Calculated volume per atom and density of 12 crystals that contain tellurium are given below. Method: SCAN+rVV10. Program: VASP. Mean atomic masses are taken from the formulas, not from the calculations.

| crystal | structure | volume per atom (Å³) | mean atomic mass (u) | density (g/cm³) |
|---|---|---|---|---|
| Cd4Te3S | P-43m | 31.869 | 108.1 | 5.631 |
| BeTe | P-3m1 | 23.635 | 68.3 | 4.799 |
| AlGaTe5 | I-4 | 31.572 | 105.0 | 5.520 |
| BiSbTe3 | P2/m | 33.391 | 142.7 | 7.097 |
| ZnAlSbTe | R3m | 28.572 | 85.4 | 4.965 |
| InBiTe3 | Cm | 32.828 | 141.3 | 7.148 |
| GaInGe2Te6 | P312 | 30.938 | 109.5 | 5.879 |
| HgTe | rock salt | 26.759 | 164.1 | 10.183 |
| MgTe | P4_2/mnm | 34.697 | 76.0 | 3.635 |
| Mg2ZnTe3 | P-3m1 | 25.075 | 82.8 | 5.483 |
| GaAgTe2 | I-42d | 29.853 | 108.2 | 6.018 |
| Mg2TeSe | I-42d | 29.378 | 63.8 | 3.606 |

- Mean atomic mass and density tend to rise together: where mean atomic mass is higher, density is mostly higher.
- Against the tendency: mean atomic mass 142.7 u for BiSbTe3 and 141.3 u for InBiTe3, density 7.097 g/cm³ and 7.148 g/cm³. The density of BiSbTe3 is thus lower despite its higher mean atomic mass.
- HgTe has the highest density in the table (10.183 g/cm³), Mg2TeSe the lowest (3.606 g/cm³).